Calculations with VASP at the PBE+SOC level supply the minimum direct gaps of the 6 crystals that contain aluminium assembled in the table. The geometries entering these calculations stem from an earlier relaxation with PBEsol. Unlike the other entries, the mean atomic mass is taken from the formula rather than from the calculations.

\begin{tabular}{lrrr}
\hline
crystal & structure & minimum direct gap (eV) & mean atomic mass (u) \\
\hline
YScAlN3 & P3m1 & 1.474 & 33.8 \\
AlInP2 & P3m1 & 1.614 & 50.9 \\
ScAl2Ga3As6 & P3m1 & 0.835 & 63.1 \\
ScAl2Ga3N6 & P3m1 & 2.670 & 32.7 \\
Al4Sb3As & R3m & 0.256 & 68.5 \\
GaAlN2 & P-4m2 & 2.839 & 31.2 \\
\hline
\end{tabular}

Of the crystals in the table, GaAlN2 has the largest minimum direct gap, at 2.839 eV, while Al4Sb3As has the smallest, at 0.256 eV. On the whole, the minimum direct gap and the mean atomic mass move in opposite directions: where the minimum direct gap is larger, the mean atomic mass is usually lower. One departure from the trend concerns AlInP2 and YScAlN3. Although the minimum direct gap of AlInP2 is larger, at 1.614 eV compared with 1.474 eV, its mean atomic mass is higher, 50.9 u against 33.8 u. The 3 crystals that contain nitrogen have a mean minimum direct gap of 2.328 eV, compared with 0.902 eV for the remainder.